We calculated the net spin moment per atom and formation energy of 10 crystals of three elements with PBE, using VASP, and collected the results in the table below.

| crystal | structure | net moment per atom (μB) | formation energy (eV/atom) |
|---|---|---|---|
| Na3V4Au | Pmmn | 0.00 | 0.681 |
| Co5AgPd | P2_1/m | 1.26 | 0.183 |
| La2Mn2Ni | Cmce | 1.06 | 0.081 |
| CoNi2Pd | C2/m | 0.86 | 0.050 |
| YFe11Re | Imm2 | 1.65 | -0.022 |
| MnPtSe2 | P-3m1 | 0.00 | -0.192 |
| AlCo3B2 | P6_422 | 0.11 | -0.317 |
| MnFe3P2 | Pm | 1.17 | -0.508 |
| Mn3NiP2 | Pmc2_1 | 0.00 | -0.538 |
| Ca5Mn2Sb6 | Pbam | 0.61 | -0.634 |

Within this set of crystals, the formation energy showed no clear dependence on the net spin moment per atom.